Crystals of space group Pmm2: Poisson's ratio, longitudinal speed of sound and maximum zone-centre phonon frequency without LO shift

All values in the following table come from EAM calculations in LAMMPS and give the Poisson's ratio, longitudinal speed of sound and maximum zone-centre phonon frequency without LO shift of 12 crystals of space group Pmm2.

| crystal | Poisson's ratio | longitudinal speed of sound (km/s) | max. phonon at Γ, no LO shift (cm⁻¹) |
|---|---|---|---|
| NiCu7Ag2Pt2 | 0.3608 | 3.783 | 252.3 |
| FeCo2Ni4Au | 0.3409 | 4.667 | 288.9 |
| FeCoNiPd | 0.3576 | 4.891 | 290.9 |
| FeCo2Pd3 | 0.3642 | 5.036 | 253.4 |
| Fe2Ni3Pt3 | 0.3800 | 4.138 | 266.2 |
| AlCoNiPt | 0.3614 | 4.470 | 296.0 |
| Co6NiPt | 0.3541 | 5.021 | 313.1 |
| FeCo2Ni | 0.3460 | 5.257 | 307.5 |
| Ti7CoCu8 | 0.3669 | 4.760 | 302.8 |
| Fe2PdPt | 0.3931 | 4.152 | 258.9 |
| AgPtMo2 | 0.3931 | 3.836 | 198.2 |
| Co3Ni3Cu2 | 0.3083 | 5.396 | 313.5 |

The highest maximum zone-centre phonon frequency without LO shift in the table belongs to Co3Ni3Cu2 (313.5 cm⁻¹), and the lowest to AgPtMo2 (198.2 cm⁻¹). There is a general tendency for the maximum zone-centre phonon frequency without LO shift to be higher in crystals whose longitudinal speed of sound is higher, with some exceptions. One exception to this is FeCo2Pd3, which has a higher longitudinal speed of sound than AlCoNiPt (5.036 km/s against 4.470 km/s), yet its maximum zone-centre phonon frequency without LO shift of 253.4 cm⁻¹ is lower than the 296.0 cm⁻¹ of AlCoNiPt. The 8 crystals that contain cobalt have a mean maximum zone-centre phonon frequency without LO shift of 295.8 cm⁻¹, while the others average 243.9 cm⁻¹. A similar longitudinal speed of sound does not guarantee a similar maximum zone-centre phonon frequency without LO shift, as FeCo2Pd3 and Co6NiPt show. Their longitudinal speed of sound values are 5.036 km/s and 5.021 km/s, but their maximum zone-centre phonon frequency without LO shift values are 253.4 cm⁻¹ and 313.1 cm⁻¹.